For 6 crystals of space group P-43m, band gap, lattice parameter a and reflectance at 589 nm were computed with PBEsol, using GPAW 26.7.0, and are collected below.

```
crystal      band gap (eV)  a (Å)  reflectance at 589 nm (%)
Li8Al3GaRh4           0.00   5.96                         69
Ca4H3F5               4.70   5.41                          7
Ca4H7F                0.88   5.38                         12
Li8AlGa3Rh4           0.00   5.95                         68
Mg3ZnS4               2.86   5.58                         16
Mg3ZnSe4              2.09   5.86                         21
```

Sorting by lattice parameter a roughly sorts by reflectance at 589 nm as well, with a larger lattice parameter a usually meaning a higher reflectance at 589 nm. Compared with Ca4H7F, Ca4H3F5 has a larger lattice parameter a, 5.41 Å against 5.38 Å, and nevertheless a lower reflectance at 589 nm, 7 % against 12 %. Of all entries, Li8Al3GaRh4 comes out with the highest reflectance at 589 nm (69 %) and Ca4H3F5 with the lowest reflectance at 589 nm (7 %).